Using tblite, the distance to the site's neighbours and change in volume per atom of 6 copper-doped crystals were calculated with GFN1-xTB. The results are tabulated below.

```
crystal,crystal structure,defect,mean distance to neighbours (Å),change in volume (%)
LiPd7,Fm-3m,"Cu-doped, cell of 32 atoms",2.7949,0.2
Rh,fcc,"Cu-doped, cell of 27 atoms",2.7027,0.0
PtS,P4_2/m,"Cu-doped, cell of 32 atoms",2.3002,-0.1
Pd,fcc,"Cu-doped, cell of 27 atoms",2.7893,-0.7
CdPb3Te4,R-3m,"Cu-doped, cell of 32 atoms",2.8966,-2.6
Sn,diamond,"Cu-doped, cell of 32 atoms",2.4745,-3.0
```

No clear relation between the distance to the site's neighbours and the change in volume per atom is seen in this table.